The maximum atomic spin moment and gap between filled and empty levels of 10 point defects in crystals that contain silicon were computed at the PBE0@PBE level with GPAW. The table below collects the results. Before these calculations, the structures had been relaxed with PBEsol.

\begin{tabular}{lrrrr}
\hline
crystal & crystal structure & defect & max. spin moment of an atom (μB) & gap between filled and empty levels (eV) \\
\hline
Tl2SiF6 & Fm-3m & Pb-doped, cell of 36 atoms & 0.213 & 1.8 \\
Si5GeN8 & Pm & 6.25\% C & 0.227 & 2.5 \\
MgSiN2 & Pna2\_1 & C-doped, cell of 32 atoms & 0.194 & 2.3 \\
Si3GeO8 & C2 & Si vacancy (site 1 of 2), cell of 23 atoms & 0.587 & 3.2 \\
SiGe5N8 & Pm & C-doped, cell of 28 atoms & 0.241 & 2.4 \\
SiO2 & P4\_12\_12 & B-doped, cell of 24 atoms & 0.143 & 1.7 \\
Si3N4 & P6\_3/m & S-doped, cell of 42 atoms & 0.048 & 1.5 \\
Si2GeN4 & Pm & C-doped, cell of 28 atoms & 0.237 & 2.7 \\
Si3SnO8 & Cmmm & As-doped, cell of 48 atoms & 0.363 & 2.7 \\
SiGeO4 & C2 & N-doped, cell of 36 atoms & 0.286 & 3.6 \\
\hline
\end{tabular}

The largest gap between filled and empty levels was found for N-doped SiGeO4, at 3.6 eV. The smallest gap between filled and empty levels belonged to S-doped Si3N4, at 1.5 eV. Crystals with a larger gap between filled and empty levels mostly had a larger maximum atomic spin moment as well. Si5GeN8 with 6.25% C was an exception when compared with C-doped SiGe5N8. Its gap between filled and empty levels was larger, 2.5 eV against 2.4 eV, and yet its maximum atomic spin moment was smaller, 0.227 μB against 0.241 μB. The mean gap between filled and empty levels was 2.9 eV for the 5 crystals that contain germanium, and 2.0 eV for the rest.